Sheets that contain selenium: mean nearest-neighbour distance, ionisation energy and interlayer binding energy

This entry collects 10 sheets that contain selenium. For each one I list the mean nearest-neighbour distance, ionisation energy and interlayer binding energy, calculated in GPAW at the PBE+D3(BJ) level.

| crystal | form | mean nearest-neighbour distance (Å) | ionisation energy (eV) | binding energy of the two layers (J/m²) |
|---|---|---|---|---|
| InSe | turned 180°, Se over Se | 2.655 | 5.7 | 0.1887 |
| Y2Te2Se | parallel, Te over Te | 2.959 | 5.7 | 0.2596 |
| GaInSeS | turned 180°, Se over Ga | 2.513 | 5.9 | 0.2863 |
| GaSe | turned 180°, Se over a hollow | 2.468 | 5.5 | 0.2945 |
| SnSe2 | parallel, Se over Sn | 2.723 | 5.9 | 0.3004 |
| Bi2Se3 | parallel, Se over Bi | 2.898 | 5.6 | 0.3381 |
| HfSe2 | parallel, Se over Hf | 2.673 | 5.4 | 0.3608 |
| WSe2 | parallel, Se over Se | 2.536 | 5.0 | 0.3747 |
| MoSe2 | turned 180°, Se over a hollow | 2.527 | 5.1 | 0.4923 |
| PtSe2 | parallel, Se over a deeper Se | 2.518 | 4.8 | 0.5634 |

On the whole the ionisation energy falls as the interlayer binding energy rises, with some exceptions. One exception is GaInSeS: its interlayer binding energy is higher than that of InSe (0.2863 J/m² against 0.1887 J/m²), yet its ionisation energy is higher (5.9 eV against 5.7 eV).